Here are 10 crystals of space group F222, each with its density and mean nearest-neighbour distance. The numbers come from calculations with SevenNet-l3i5, run in SevenNet.

| crystal | density (g/cm³) | mean nearest-neighbour distance (Å) |
|---|---|---|
| VSiGe | 6.1 | 2.52 |
| ZrHfSi4 | 6.5 | 2.67 |
| TiTaSi4 | 6.5 | 2.57 |
| TaSiGe | 9.9 | 2.60 |
| ScTaIn2As2 | 8.5 | 2.88 |
| TiNbSi4 | 4.8 | 2.57 |
| TiVSi2Ge2 | 5.8 | 2.54 |
| ZrCrN2Cl | 4.5 | 2.05 |
| ZrFeN2Cl | 4.5 | 2.05 |
| TiVSi4 | 4.4 | 2.51 |

Look down the table, and a pattern appears. A larger mean nearest-neighbour distance generally goes with a higher density. TiNbSi4 and VSiGe break the pattern. The mean nearest-neighbour distance of TiNbSi4, 2.57 Å, is larger than the 2.52 Å of VSiGe. Even so, its density is lower: 4.8 g/cm³ against 6.1 g/cm³.

A calculation does not prove that a crystal can be made. Some of the crystals here exist only on paper.